For 6 point defects in crystals that contain indium, we worked out the substitution energy, distance to the site's neighbours and change in volume per atom. The method was PBE+D3(BJ), and the program was Quantum ESPRESSO 7.5. The table shows the values.

```
crystal	crystal structure	defect	substitution energy (eV)	mean distance to neighbours (Å)	change in volume (%)
In2SeS	Pm	As-doped, cell of 32 atoms	1.758	2.61	0.213
In4Te2SeS	P3m1	Sb-doped, cell of 32 atoms	1.596	2.79	1.897
GaIn3Te2Se2	P3m1	As-doped, cell of 32 atoms	0.971	2.52	-1.232
GaInSe2	R3m	Te-doped, cell of 28 atoms	0.641	2.80	1.716
In4Se3S	P3m1	Zn-doped, cell of 32 atoms	0.625	2.46	-2.073
InTe	P6_3/mmc	Cd-doped, −1.2% biaxial strain in the (0001) plane, cell of 32 atoms	0.428	2.80	-1.377
```

Sb-doped In4Te2SeS has the largest change in volume per atom in the table, at 1.897 %. Zn-doped In4Se3S has the smallest change in volume per atom, at −2.073 %. In most cases, a higher substitution energy goes with a larger change in volume per atom. There may be exceptions. As-doped In2SeS and Sb-doped In4Te2SeS go against this trend. The substitution energy of As-doped In2SeS is higher (1.758 eV against 1.596 eV). But its change in volume per atom is smaller (0.213 % against 1.897 %). The defect energies are for neutral defects. Atoms are exchanged with the pure elements.